Crystals of space group C2/m, computed formation energy, maximum atomic spin moment and volume per atom

Calculated formation energy, maximum atomic spin moment and volume per atom for 15 crystals of space group C2/m follow. Method: PBE+U, program: VASP 6.6.1. The mean atomic mass column comes from the chemical formula, not from the calculations.

| crystal | formation energy (eV/atom) | max. spin moment of an atom (μB) | mean atomic mass (u) | volume per atom (Å³) |
|---|---|---|---|---|
| GdIn6Ag6 | -0.166 | 6.99 | 114.88 | 21.6 |
| Ba2Mn3Pd7O14 | -1.465 | 4.52 | 54.17 | 14.0 |
| Mn4In2O9 | -1.734 | 3.90 | 39.56 | 12.6 |
| CrAgS2O8 | -1.793 | 2.93 | 29.33 | 13.7 |
| Cr4Bi2O11 | -1.872 | 2.46 | 47.17 | 11.9 |
| Li3VNi2O6 | -1.935 | 1.73 | 23.76 | 9.1 |
| Li3CrFe4O8 | -1.936 | 4.26 | 26.51 | 9.8 |
| MnSn9O20 | -2.053 | 3.18 | 48.11 | 12.3 |
| Na3VCr3O8 | -2.311 | 2.93 | 26.93 | 11.4 |
| V4Pb2O9F2 | -2.388 | 1.02 | 47.07 | 12.6 |
| Sr2Cr4O9F2 | -2.525 | 2.27 | 33.25 | 11.9 |
| V2CrTlF11 | -2.851 | 2.90 | 37.82 | 14.0 |
| Ba2GdRuO6 | -2.858 | 6.84 | 62.90 | 15.2 |
| Hf2FeAuF11 | -3.356 | 3.80 | 54.58 | 15.5 |
| Hf2MnAgF11 | -3.573 | 4.70 | 48.58 | 15.6 |

- Formation energy is highest for GdIn6Ag6, at -0.166 eV/atom, and lowest for Hf2MnAgF11, at -3.573 eV/atom.
- No clear link between formation energy and volume per atom appears in these data.
- For the 5 crystals that contain fluorine, the mean formation energy comes to -2.939 eV/atom. The other crystals give -1.812 eV/atom.